The table below lists gap between filled and empty levels and defect formation energy for 9 point defects in crystals that contain oxygen, all calculated with PBEsol in SIESTA.

| crystal | crystal structure | defect | gap between filled and empty levels (eV) | defect formation energy (eV) |
|---|---|---|---|---|
| NaTaGeO5 | C2/c | O vacancy (next to 1 Ge and 1 Ta), cell of 31 atoms | 2.627 | 3.60 |
| MgZnO2 | R3m | O vacancy (next to 3 Mg and 1 Zn), cell of 27 atoms | 2.016 | 5.65 |
| SnSiO4 | Cmmm | Si-on-Sn antisite, +1.5% biaxial strain in the (001) plane, cell of 24 atoms | 1.643 | -3.14 |
| MgZn2O3 | P3m1 | O vacancy (site 4 of 6), cell of 35 atoms | 1.560 | 4.36 |
| Ca6HfO8 | Fm-3m | O vacancy (6-fold site), cell of 29 atoms | 0.871 | 7.49 |
| SnO2 | P4_2/mnm | O interstitial, cell of 25 atoms | 0.747 | 4.63 |
| MgZnGe2O6 | R3 | Mg interstitial, cell of 41 atoms | 0.583 | 1.84 |
| KNbO3 | Amm2 | O vacancy (site 2 of 2), −1% biaxial strain in the (100) plane, cell of 29 atoms | 0.000 | 5.33 |
| MgAlGaO4 | R3m | Mg-on-Al antisite, cell of 28 atoms | 0.000 | 2.52 |

Of all entries, the O vacancy in Ca6HfO8 has the highest defect formation energy, at 7.49 eV, and the Si-on-Sn antisite in SnSiO4 the lowest, at -3.14 eV. For these crystals, the gap between filled and empty levels does not follow the defect formation energy in any consistent way. The defects are neutral, and their energies are for atoms exchanged with the pure elements.